For 6 crystals that contain tantalum, the maximum zone-centre phonon frequency without LO shift, Fermi velocity, density and minimum optical phonon frequency were calculated with r2SCAN using the unnamed plane-wave code and are given below.

| crystal | max. phonon at Γ, no LO shift (cm⁻¹) | mean Fermi velocity (×10⁵ m/s) | density (g/cm³) | min. optical phonon at Γ (cm⁻¹) |
|---|---|---|---|---|
| TaNbC (P3m1) | 635.4 | 4.1 | 11.3 | 143.9 |
| TiTaSi (P3m1) | 379.9 | 3.9 | 8.5 | 106.6 |
| Ta2AlCu (P4/mmm) | 312.9 | 3.8 | 12.0 | 95.3 |
| TaRhRu2 (P4/mmm) | 215.9 | 4.9 | 13.9 | 126.4 |
| TaW2 (Fmmm) | 194.6 | 7.7 | 18.4 | 121.5 |
| TaPt3 (Cu3Au type) | 158.7 | 2.6 | 20.3 | 98.1 |

Values of density extend from 8.5 g/cm³, calculated for TiTaSi, up to 20.3 g/cm³, calculated for TaPt3. As a rule, crystals whose density is higher have a lower maximum zone-centre phonon frequency without LO shift. The tendency is not followed by TaNbC and TiTaSi. Although the density of TaNbC is higher (11.3 g/cm³ against 8.5 g/cm³), its maximum zone-centre phonon frequency without LO shift is higher than that of TiTaSi (635.4 cm⁻¹ against 379.9 cm⁻¹).